A table of minimum direct gaps for crystals of three elements

We calculated the minimum direct gaps of 15 crystals of three elements using LDA as implemented in GPAW. The table below collects the values. The structures used here had first been relaxed with PBE. Unlike the other columns, the mean atomic mass required no calculation beyond the formula.

| crystal | mean atomic mass (u) | minimum direct gap (eV) |
|---|---|---|
| Zn5Hg3S8 (P3m1) | 74 | 0.3 |
| Ga2HgTe4 (I-4) | 121 | 0.5 |
| Ga2AsP (R3m) | 61 | 0.6 |
| Zn3Te2Se (Imm2) | 88 | 0.7 |
| ZnHg2Te3 (C2) | 142 | 0.8 |
| ZnSnO3 (R-3) | 46 | 1.3 |
| Sn2CO6 (C222) | 38 | 1.4 |
| Hf5GeN8 (I-4) | 77 | 1.9 |
| HfTi3O8 (Immm) | 38 | 2.0 |
| MgZnO2 (C2/m) | 30 | 2.2 |
| AlH3S3 (P2_12_12_1) | 18 | 2.6 |
| YGaO3 (R-3c) | 41 | 3.6 |
| HfTi2O6 (C222) | 41 | 3.7 |
| CaCN2 (R-3m) | 20 | 4.1 |
| YAlO3 (R32) | 33 | 4.1 |

Averaged over the 3 crystals that contain mercury, the minimum direct gap came to 0.5 eV. For the others it was 2.4 eV. Where the minimum direct gap was larger, the mean atomic mass was usually lower. A counterexample came from ZnHg2Te3 and Zn5Hg3S8: with 0.8 eV the minimum direct gap of ZnHg2Te3 was larger than the 0.3 eV of Zn5Hg3S8, but its mean atomic mass of 142 u was higher than 74 u.